# Films that contain cobalt compared by mean nearest-neighbour distance and surface energy

The following table brings together 17 films that contain cobalt, with mean nearest-neighbour distance and surface energy for each, as calculated with PET-OMat-S in the program UPET 0.3.1.

```
crystal,crystal structure,film,mean nearest-neighbour distance (Å),surface energy (J/m²)
CoGe(100),C2/m,17.4 Å,2.3822,1.65
Co4Ru(001),C2/m,15.8 Å,2.4679,2.69
CoMoSi(100),Pnma,12.1 Å,2.3505,3.13
LaCo2As2(101),I4/mmm,3.7 Å,2.4046,0.95
MnCoF4(100),Cmmm,6.7 Å,2.0253,0.50
CoNiCu(110),I4mm,8.8 Å,2.4348,2.21
LuMnCoSi2(100),I-4m2,7.7 Å,2.4142,1.95
Al5Co2(100),C2/m,11.1 Å,2.4614,1.37
HfCoNiSi2(100),P4/nmm,7.4 Å,2.3323,2.25
CoPdGe(100),P4/nmm,7.1 Å,2.4095,1.48
ZrCo2Si2(100),I4/mmm,9.3 Å,2.3506,2.43
CaCo2Si2(100),I4/mmm,11.5 Å,2.3992,1.71
CoCuSi2(010),Pmc2_1,5.7 Å,2.3258,1.47
CoPd(10-10),R-3m,5.3 Å,2.4819,1.70
FeCoNi2(110),Pmm2,6.1 Å,2.4522,2.07
MnCoSi(010),Pnma,5.4 Å,2.3203,2.44
Fe3CoNiPd(010),Cm,3.6 Å,2.4134,2.15
```

MnCoF4(100) has the smallest mean nearest-neighbour distance in the table (2.0253 Å), and CoPd(10-10) the largest (2.4819 Å). In this set of crystals, the surface energy does not appear to depend in any clear way on the mean nearest-neighbour distance.